For 9 point defects in crystals that contain cadmium I computed outward shift of the neighbours, maximum shift of a host atom and maximum gap near the Fermi level at the r2SCAN level in the unnamed plane-wave code. The table gives the values.

| crystal | crystal structure | defect | mean outward shift of neighbours (Å) | max. shift of a host atom (Å) | max. gap near the Fermi level (eV) |
|---|---|---|---|---|---|
| ZnCdTe2 | R3m | Te vacancy (next to 1 Cd and 3 Zn), cell of 27 atoms | 0.00 | 1.415 | 1.58 |
| Cd5SeS4 | R3m | S vacancy (site 1 of 4), cell of 29 atoms | −0.27 | 0.617 | 1.43 |
| Cd2GeSnO6 | R3 | Ge vacancy, cell of 39 atoms | 0.12 | 0.612 | 1.66 |
| Zn5CdO6 | P3m1 | O vacancy (site 6 of 6), cell of 35 atoms | −0.19 | 0.316 | 0.61 |
| ZnCd3Te2Se2 | P3m1 | Cd-on-Se antisite (next to 1 Cd and 3 Zn), cell of 32 atoms | 0.15 | 0.183 | 0.30 |
| MgCdSn2O6 | R3 | Cd-on-Mg antisite, cell of 40 atoms | 0.11 | 0.163 | 2.35 |
| Ti2ZnCdO6 | R3 | Zn-on-Cd antisite, cell of 40 atoms | −0.11 | 0.154 | 3.56 |
| Mg2Zn3CdO6 | P3m1 | Zn-on-Cd antisite, cell of 48 atoms | −0.10 | 0.113 | 2.08 |
| Cd2SeS | P-4m2 | S-on-Se antisite, cell of 32 atoms | −0.09 | 0.085 | 1.25 |

Within this set, the maximum shift of a host atom does not follow the maximum gap near the Fermi level in any recognizable manner. Among the entries, 3 crystals contain selenium. Their mean maximum gap near the Fermi level comes to 0.99 eV, while the remaining crystals give 1.97 eV. I find the largest maximum gap near the Fermi level for the Zn-on-Cd antisite in Ti2ZnCdO6 (3.56 eV) and the smallest for the Cd-on-Se antisite in ZnCd3Te2Se2 (0.30 eV).